For 7 point defects in crystals that contain nitrogen, the table gives the change in volume per atom and distance to the site's neighbours. These are calculated values, obtained with PET-MAD-S 1.6 in UPET.

```
crystal	crystal structure	defect	change in volume (%)	mean distance to neighbours (Å)
W2MoN3	P-6m2	O-doped, +2% biaxial strain in the (0001) plane, cell of 24 atoms	0.5	2.2508
TiN	rock salt	25% Zr	8.1	2.1763
HfTi2N3	P-3m1	Zr-doped, cell of 24 atoms	0.3	2.2424
Al3Ga2InN6	Pm	As-doped, cell of 24 atoms	6.6	2.2885
TaNbN2	P-6m2	11.1% V	-0.9	2.1769
Lu3Sc2N5	R-3m	20% O	1.0	2.3965
TaNb2N3	Cm	25% W	-0.9	2.1989
```

There is no clear trend linking the change in volume per atom to the distance to the site's neighbours in this set. The largest distance to the site's neighbours in the table belongs to Lu3Sc2N5 with 20% O, at 2.3965 Å. At the other end, TiN with 25% Zr has the smallest distance to the site's neighbours, at 2.1763 Å.